**Films with (11-20) faces: calculated minimum direct gap, ionisation energy and electron affinity**

The following table gives calculated minimum direct gap, ionisation energy and electron affinity for 20 films with (11-20) faces. The calculations used revTPSS and were carried out in VASP. Before these calculations, all structures had been relaxed with r2SCAN.

| crystal | crystal structure | film | minimum direct gap (eV) | ionisation energy (eV) | electron affinity (eV) |
|---|---|---|---|---|---|
| MgSe(11-20) | wurtzite | 10.6 Å | 3.156 | 6.29 | 3.136 |
| KNO3(11-20) | R3m | 11.0 Å | 3.329 | 6.08 | 2.748 |
| CdSe(11-20) | wurtzite | 8.6 Å | 1.749 | 5.89 | 4.140 |
| MgScGaO4(11-20) | R3m | 6.6 Å | 3.367 | 5.80 | 2.433 |
| AgHF2(11-20) | R-3m | 5.5 Å | 2.171 | 5.72 | 3.552 |
| AlP(11-20) | wurtzite | 15.4 Å | 1.928 | 5.71 | 3.787 |
| Mg4Se3S(11-20) | P-6m2 | 11.1 Å | 2.545 | 5.40 | 2.852 |
| MgHgTe2(11-20) | R3m | 6.9 Å | 1.439 | 5.30 | 3.864 |
| Al5SbAs3P(11-20) | R3m | 8.1 Å | 1.308 | 5.23 | 4.229 |
| Al4SbAsP2(11-20) | R3m | 6.1 Å | 0.156 | 5.19 | 5.034 |
| HgCdTe2(11-20) | R3m | 9.4 Å | 1.100 | 5.15 | 4.054 |
| AlInSbP(11-20) | R3m | 8.5 Å | 1.283 | 5.12 | 3.969 |
| InSb(11-20) | wurtzite | 4.6 Å | 1.455 | 5.06 | 3.603 |
| B3SbAs2(11-20) | P3m1 | 7.0 Å | 0.707 | 5.03 | 4.678 |
| Sn3TeSe2(11-20) | P-3m1 | 4.4 Å | 1.390 | 4.75 | 3.588 |
| Sn3Te2Se(11-20) | P-3m1 | 4.4 Å | 1.260 | 4.72 | 3.642 |
| ScAl2InN4(11-20) | P3m1 | 8.3 Å | 1.549 | 4.68 | 3.144 |
| SnPb2Se3(11-20) | P-3m1 | 8.6 Å | 1.079 | 4.38 | 3.485 |
| LiBC(11-20) | P6_3/mmc | 4.1 Å | 0.674 | 3.84 | 3.486 |
| NaTaN2(11-20) | R-3m | 9.3 Å | 1.620 | 3.77 | 2.146 |

Sorting by ionisation energy and by minimum direct gap gives broadly similar orders, since crystals with a higher ionisation energy tend to have a larger minimum direct gap. Al4SbAsP2(11-20) and NaTaN2(11-20) go against this tendency. The ionisation energy of Al4SbAsP2(11-20) (5.19 eV) is higher than that of NaTaN2(11-20) (3.77 eV), yet its minimum direct gap (0.156 eV) is smaller than the minimum direct gap of NaTaN2(11-20) (1.620 eV).

HgCdTe2(11-20) and ScAl2InN4(11-20) form a further exception. HgCdTe2(11-20) has 5.15 eV for its ionisation energy and ScAl2InN4(11-20) has 4.68 eV, so the ionisation energy of HgCdTe2(11-20) is higher. Even so, HgCdTe2(11-20) has a minimum direct gap of 1.100 eV, which is smaller than the 1.549 eV of ScAl2InN4(11-20). Of the crystals listed, MgScGaO4(11-20) has the largest minimum direct gap (3.367 eV) and Al4SbAsP2(11-20) has the smallest minimum direct gap (0.156 eV). Although the ionisation energy of CdSe(11-20) (5.89 eV) almost matches that of MgScGaO4(11-20) (5.80 eV), the minimum direct gap does not: 1.749 eV against 3.367 eV. Group the rows into the 4 crystals that contain magnesium and the rest. The first group has a mean minimum direct gap of 2.627 eV, the second a mean of 1.422 eV.